The table covers 6 crystals of space group C2. Its columns give the effective electron mass and band gap. Every value comes from a calculation with revPBE in GPAW. The structures used here come from an earlier relaxation with PBEsol.

| crystal | electron mass (mₑ) | band gap (eV) |
|---|---|---|
| SiO2 | 1.6 | 6.6 |
| LiAsP3HO10 | 0.8 | 4.4 |
| TaNbAl2S8 | 0.8 | 1.5 |
| Zr3Si3N8 | 0.7 | 1.6 |
| Hf3Si3N8 | 0.6 | 1.8 |
| ZnHg2Te3 | 0.2 | 0.4 |

Crystals with a larger effective electron mass mostly have a larger band gap as well. TaNbAl2S8 is an exception. Its effective electron mass is larger than that of Hf3Si3N8, 0.8 mₑ against 0.6 mₑ. Yet its band gap is smaller, 1.5 eV against 1.8 eV.